# Films with (10-11) faces: work function, mean nearest-neighbour distance and density of states near the Fermi level

Listed below are 8 films with (10-11) faces with their work function, mean nearest-neighbour distance and density of states near the Fermi level, each worked out in VASP with PBEsol.

```
crystal        crystal structure    film  work function (eV)  mean nearest-neighbour distance (Å)  DOS within 0.2 eV of the Fermi level (states/eV per atom)
Y(10-11)                     hcp   8.2 Å               3.206                                3.393                                                      2.209
Cu3Pt2(10-11)               R-3m   6.9 Å               5.152                                2.491                                                      0.860
MgAl2(10-11)               P-3m1   7.6 Å               3.839                                2.834                                                      0.430
SrIn2(10-11)            P6_3/mmc   7.6 Å               3.495                                3.093                                                      0.808
NiTe2(10-11)           CdI2 type  11.1 Å               4.903                                2.514                                                      0.518
Co6Ir(10-11)                 R-3   8.3 Å               4.464                                2.381                                                      1.344
Ni2Pt(10-11)               P-3m1   4.3 Å               5.253                                2.383                                                      1.780
PdIr(10-11)                 R-3m   9.4 Å               5.242                                2.645                                                      1.328
```

If you sort the crystals by mean nearest-neighbour distance, the work function generally falls as you go, if not at every single step. PdIr(10-11) goes against this: its mean nearest-neighbour distance is larger than that of Co6Ir(10-11) (2.645 Å against 2.381 Å), yet its work function is larger (5.242 eV against 4.464 eV). The work function ranges from 3.206 eV for Y(10-11) up to 5.253 eV for Ni2Pt(10-11).